Computed band gap, ionisation energy and electron affinity for films that contain chlorine

The following table holds 9 films that contain chlorine together with their band gap, ionisation energy and electron affinity, all calculated by me with LDA in VASP 6.6.1. I took the crystal structures from earlier relaxations with r2SCAN.

```
crystal	crystal structure	film	band gap (eV)	ionisation energy (eV)	electron affinity (eV)
YClO(100)	P4/nmm	7.7 Å	4.45	6.9	2.48
Rb2TeCl6(111)	Fm-3m	18.3 Å	2.49	6.3	3.85
RbK2Cl3(010)	Immm	12.7 Å	4.66	6.3	1.67
RbCl(001)	rock salt	13.4 Å	4.52	6.2	1.71
LiAgCl2(10-10)	R-3m	6.4 Å	1.20	6.2	4.96
AgCl(001)	–	11 Å, Ag at the surface	0.86	5.9	4.99
KCl(110)	CsCl type	15.9 Å	4.17	5.8	1.62
CsAgCl2(001)	Cmcm	5.5 Å	2.70	5.7	3.03
NaAgCl2(001)	–	11 Å, Na at the surface	1.57	5.0	3.44
```

- The band gap and the electron affinity tend to move in opposite directions: where the band gap is larger, the electron affinity is mostly smaller.
- The tendency does not hold for RbCl(001) and KCl(110): although the band gap of RbCl(001) (4.52 eV) is larger than that of KCl(110) (4.17 eV), the electron affinity of RbCl(001) (1.71 eV) is larger than that of KCl(110) (1.62 eV).
- The electron affinity is largest for AgCl(001), with 4.99 eV, and smallest for KCl(110), with 1.62 eV.